Results for tin-doped crystals: maximum atomic spin moment and change in volume per atom

Calculations with PBEsol in the unnamed code gave the maximum atomic spin moment and change in volume per atom of 6 tin-doped crystals. These values are collected in the table.

| crystal | crystal structure | defect | max. spin moment of an atom (μB) | change in volume (%) |
|---|---|---|---|---|
| LiSiBO4 | I-4 | Sn-doped, cell of 35 atoms | 0.1 | 10.9 |
| BaLaAlS4 | P2_1/m | Sn-doped, cell of 28 atoms | 0.2 | 2.4 |
| GaBO3 | R-3c | Sn-doped, cell of 40 atoms | 0.2 | 4.2 |
| AuPO4 | C2/c | Sn-doped, cell of 36 atoms | 0.4 | -1.0 |
| Zr2GaFe3 | P6_3/mmc | Sn-doped, cell of 36 atoms | 1.5 | 1.5 |
| ScFeBi2O6 | R3 | Sn-doped, cell of 40 atoms | 3.6 | 1.8 |

Where the change in volume per atom is larger, the maximum atomic spin moment is mostly smaller. Sn-doped ScFeBi2O6 is an exception. Its change in volume per atom is larger than that of Sn-doped AuPO4, 1.8 % against -1.0 %. Yet its maximum atomic spin moment is larger, 3.6 μB against 0.4 μB. In change in volume per atom, Sn-doped LiSiBO4 leads the table with 10.9 %. Sn-doped AuPO4 comes last with -1.0 %.